Using VASP 6.6.1 with PBE+D3, I calculated the minimum direct gap and ionisation energy of 6 films that contain chlorine, and these are the values. The geometries used here had been relaxed with PBEsol in advance.

```
crystal          crystal structure    film  minimum direct gap (eV)  ionisation energy (eV)
SrClF(11-20)              P6_3/mmc   8.2 Å                    5.297                    6.75
K4NaCl5(001)                  I4/m  12.3 Å                    5.013                    6.25
K2Na3Cl5(100)               I4/mmm   6.3 Å                    4.042                    5.84
Zn2NCl(100)                 Pna2_1   9.1 Å                    1.982                    5.68
K5Br2Cl3(11-20)               R-3m   9.0 Å                    4.125                    5.66
Rb4HCl3(110)                P4/mmm  16.2 Å                    3.195                    3.90
```

The ionisation energy ranges from 3.90 eV for Rb4HCl3(110) to 6.75 eV for SrClF(11-20). In general, where the ionisation energy is higher, the minimum direct gap tends to be larger too. Compared with K5Br2Cl3(11-20), K2Na3Cl5(100) has a higher ionisation energy (5.84 eV against 5.66 eV) and still a minimum direct gap that is smaller (4.042 eV against 4.125 eV). With an ionisation energy of 5.68 eV for Zn2NCl(100) and 5.66 eV for K5Br2Cl3(11-20), the two are close, yet the minimum direct gap differs clearly: 1.982 eV against 4.125 eV.